### Point defects in crystals that contain boron: maximum gap near the Fermi level and maximum atomic spin moment

For each of 9 point defects in crystals that contain boron, the maximum gap near the Fermi level and maximum atomic spin moment were calculated with HSE06 in the unnamed code and entered in the table below. Before these calculations, all structures were relaxed with r2SCAN.

| crystal | crystal structure | defect | max. gap near the Fermi level (eV) | max. spin moment of an atom (μB) |
|---|---|---|---|---|
| AlBN2 | Pmc2_1 | Si-doped, cell of 64 atoms | 2.761 | 0.074 |
| AlGaB4N6 | Cm | Sn-doped, cell of 72 atoms | 3.204 | 0.187 |
| NaMgBO3 | C2/c | B vacancy, cell of 35 atoms | 3.059 | 0.913 |
| BaGeB2O6 | R-3 | Al-doped, cell of 70 atoms | 5.328 | 0.095 |
| GaBO3 | R-3c | Be-doped, cell of 40 atoms | 5.193 | 0.190 |
| Al3BN4 | Cmc2_1 | Cu interstitial, cell of 33 atoms | 2.662 | 0.060 |
| KBe2BO3F2 | R32 | K vacancy, cell of 35 atoms | 8.065 | 0.139 |
| Mg3BN3 | P4/mmm | Mg vacancy (5-fold site), cell of 55 atoms | 1.369 | 0.366 |
| FeBO3 | R-3c | B-on-Fe antisite, cell of 40 atoms | 3.611 | 4.076 |

No clear relation between the maximum gap near the Fermi level and the maximum atomic spin moment appears in this table.